For 12 crystals of space group I-4m2 that contain germanium we have calculated the elastic constant C44, elastic constant C13, mean nearest-neighbour distance and minimum optical phonon frequency with SevenNet-l3i5, using SevenNet, and the results are collected in the following table.

```
crystal     C44 (GPa)  C13 (GPa)  mean nearest-neighbour distance (Å)  min. optical phonon at Γ (cm⁻¹)
LuNbSiGeO8      81.17        137                                1.774                            112.0
ZrHfGe2O8       79.90        134                                1.827                            123.3
GdFeCoGe2       54.76         98                                2.496                            106.7
Si2Ge3C         48.00         84                                2.234                             82.5
LaTaGe2O8       47.64        113                                1.858                             73.1
HfGeO4          44.37        130                                1.951                            126.3
NiPtGe          43.14        127                                2.482                             92.6
Si2Ge3Sn        30.41         50                                2.469                             67.6
Si3Ge5Sn2       28.61         50                                2.478                             45.5
Si2Ge3Pb        26.66         54                                2.488                             59.6
Ge4Sn           20.65         43                                2.545                             38.0
LaSiGe          15.26         57                                2.704                             56.1
```

- The table suggests that the elastic constant C44 generally follows the minimum optical phonon frequency: crystals whose minimum optical phonon frequency is higher mostly have an elastic constant C44 that is higher too.
- HfGeO4 is one case that doesn't fit. Its minimum optical phonon frequency of 126.3 cm⁻¹ is higher than the 106.7 cm⁻¹ of GdFeCoGe2. Its elastic constant C44 of 44.37 GPa is lower than the 54.76 GPa of GdFeCoGe2.
- In the table, LuNbSiGeO8 has the highest elastic constant C44 and LaSiGe the lowest, with values of 81.17 GPa and 15.26 GPa respectively.
- If we separate out the 4 crystals that contain oxygen, their mean elastic constant C44 comes to 63.27 GPa, compared with 33.44 GPa for the others.